We calculated the elastic constant C33 and transverse speed of sound of 15 crystals that contain gallium with LDA in CP2K 2026.2. The table gives the values.

| crystal | structure | C33 (GPa) | transverse speed of sound (km/s) |
|---|---|---|---|
| GaAgSe2 | I-42d | 78.42 | 1.87 |
| AlGaIn2Sb4 | P-4m2 | 75.88 | 2.22 |
| AlGaAg2S4 | I-4 | 94.01 | 2.24 |
| GaInS3 | R32 | 137.55 | 2.48 |
| AlGa2Sb3 | I-4m2 | 88.02 | 2.53 |
| Al2GaBiAs2 | P3m1 | 126.07 | 2.55 |
| Ga3SbAs2 | P3m1 | 135.25 | 2.64 |
| Al3GaBiAs3 | R3m | 129.67 | 2.66 |
| YGaN2 | P3m1 | 187.80 | 2.69 |
| Ga2InAs2P | I-4m2 | 112.24 | 2.77 |
| Ga2SbP | P-4m2 | 111.42 | 2.86 |
| Al2GaAs2P | I-4m2 | 119.28 | 3.42 |
| Ga4AsP3 | I-42m | 135.93 | 3.43 |
| GaBP2 | P-4m2 | 239.21 | 4.77 |
| YSc2GaN4 | I4/mmm | 403.70 | 4.80 |

The elastic constant C33 and the transverse speed of sound mostly rose together: crystals with a higher elastic constant C33 generally showed a higher transverse speed of sound. Against this tendency, GaInS3 had a higher elastic constant C33 than Ga2SbP (137.55 GPa against 111.42 GPa) but a transverse speed of sound that was lower (2.48 km/s against 2.86 km/s). Averaged over the 5 crystals that contain phosphorus, the transverse speed of sound was 3.45 km/s. For the other crystals, the mean was 2.67 km/s.